This table collects our PET-MAD-S 1.6 results for the surface energy and mean nearest-neighbour distance of 11 films that contain arsenic. We run all calculations in UPET.

| crystal | crystal structure | film | surface energy (J/m²) | mean nearest-neighbour distance (Å) |
|---|---|---|---|---|
| Ru2AsP(100) | Pmn2_1 | 6.4 Å | 1.55 | 2.32 |
| AlAs(10-10) | wurtzite | 10.5 Å | 0.75 | 2.41 |
| AlInAsP(11-20) | P3m1 | 10.3 Å | 0.63 | 2.43 |
| GaAs(110) | zinc blende | 10.2 Å | 0.67 | 2.44 |
| Ga5Sb2As3(010) | Cm | 8.4 Å | 0.59 | 2.48 |
| TaNbAsP(100) | Imm2 | 8.4 Å | 2.54 | 2.49 |
| GaIn2As3(11-20) | P3m1 | 8.4 Å | 0.55 | 2.53 |
| CaZn2As2(11-20) | P-3m1 | 6.3 Å | 0.79 | 2.56 |
| BaCdAsF(100) | P4/nmm | 4.4 Å | 0.63 | 2.57 |
| InAs(10-10) | wurtzite | 11.3 Å | 0.50 | 2.61 |
| BaPdAs(11-20) | P-6m2 | 6.5 Å | 0.84 | 2.74 |

No clear tendency connects surface energy and mean nearest-neighbour distance in the table.